### Calculated volume per atom and elastic constant C44 of crystals of three elements

Here the volume per atom and elastic constant C44 of 14 crystals of three elements are shown. Each value was calculated in UPET 0.3.1, with PET-OMat-S as the method.

```
crystal       structure  volume per atom (Å³)  C44 (GPa)
Ti2Al3Co3         P-4m2                  13.3       82.6
Co2NiPt          P4/mmm                  12.2      130.4
InAgAu     half-Heusler                  23.1        1.3
In7Ni4Cu3          P3m1                  20.1        7.6
NbWC2            P4/mmm                  10.9      126.0
VMoN2             P-6m2                   9.4      171.8
NbCo6Mo          P4/mmm                  11.8      151.2
FeCo2Ni            R-3m                  11.0       40.8
Hg2SeS            I-42d                  28.8       23.7
NiPt2Ru          P4/mmm                  14.3      109.4
MnCoPt6            P4mm                  14.9       98.3
Ti2NiW           P4/mmm                  14.9       50.2
InMo4Se8          F-43m                  21.8       35.6
Nb3Co12W         P4/mmm                  12.0      155.6
```

The elastic constant C44 ranges from 1.3 GPa for InAgAu to 171.8 GPa for VMoN2. It can be seen that volume per atom and elastic constant C44 mostly run in opposite directions: the crystals with a larger volume per atom usually have a lower elastic constant C44. Not all crystals follow the trend, as NiPt2Ru and FeCo2Ni show. The volume per atom is larger for NiPt2Ru (14.3 Å³ versus 11.0 Å³), but the elastic constant C44 of NiPt2Ru, 109.4 GPa, is higher than that of FeCo2Ni, 40.8 GPa. The 3 crystals that contain indium have a mean elastic constant C44 of 14.8 GPa. For the others, a mean of 103.6 GPa is found.